Calculated volume per atom and density of crystals of four elements

The table below lists the volume per atom and density of 14 crystals of four elements, all calculated with PBE in GPAW 26.7.0.

| crystal | volume per atom (Å³) | density (g/cm³) |
|---|---|---|
| Ti2V2CN3 (Pmm2) | 9.297 | 5.62 |
| Mg2SiGeO6 (R3) | 9.605 | 4.24 |
| LaCo2BO6 (R32) | 10.567 | 5.71 |
| TiFeCoPt (P4mm) | 13.672 | 10.86 |
| HfTiSn2O6 (Pmm2) | 14.042 | 6.62 |
| MgZnIN (R3m) | 17.528 | 5.46 |
| CaLi4CdSn2 (R-3m) | 20.561 | 4.22 |
| CaLi4HgSn2 (R-3m) | 21.062 | 4.99 |
| BaPd2AsP (P4mm) | 21.887 | 6.92 |
| K3Bi2PS6 (P-3m1) | 25.878 | 4.06 |
| MgCd2SeS2 (P3m1) | 26.126 | 4.15 |
| Au2PbSbP (Amm2) | 26.665 | 9.39 |
| Cd4Te2SeS (Pmm2) | 31.594 | 5.36 |
| ZnTl2I2Cl2 (P2_1) | 37.409 | 5.07 |

Of all the crystals in the table, TiFeCoPt has the highest density, 10.86 g/cm³, and K3Bi2PS6 the lowest, 4.06 g/cm³. If we compare the density with the volume per atom, no clear pattern emerges from these crystals. We recall that density equals mean atomic mass over volume per atom. For a mass in u and a volume in Å³, a factor of 1.6605 turns this into a density in g/cm³. Among the crystals, 3 contain titanium. Their mean density is 7.70 g/cm³, against 5.42 g/cm³ for the others.